Calculated mean nearest-neighbour distance and density of crystals of space group I4mm

Calculations with optB86b-vdW, carried out in VASP 6.6.1, give the mean nearest-neighbour distance and density of the 6 crystals of space group I4mm listed below. The mean atomic mass comes straight from the formula. It is not an output of the calculations.

\begin{tabular}{lrrr}
\hline
crystal & mean nearest-neighbour distance (Å) & density (g/cm³) & mean atomic mass (u) \\
\hline
Hf2Ti3CN4 & 2.12 & 8.959 & 57 \\
Ru8Ge2BP & 2.29 & 10.050 & 83 \\
NiMoGe & 2.51 & 9.338 & 76 \\
MoSiGe & 2.63 & 7.596 & 66 \\
PtMoGe & 2.74 & 12.965 & 121 \\
HfMoGe & 2.76 & 11.236 & 116 \\
\hline
\end{tabular}

- The mean nearest-neighbour distance and the mean atomic mass tend to rise together in this table. A crystal with a larger mean nearest-neighbour distance will most often have a higher mean atomic mass. A few may break the pattern.
- Not every pair follows the trend. For MoSiGe the mean nearest-neighbour distance is 2.63 Å and the mean atomic mass is 66 u. For Ru8Ge2BP they are 2.29 Å and 83 u. So MoSiGe has the larger mean nearest-neighbour distance, but its mean atomic mass is lower.
- In this set, HfMoGe has the largest mean nearest-neighbour distance: 2.76 Å. Hf2Ti3CN4 lies at the other end, with 2.12 Å.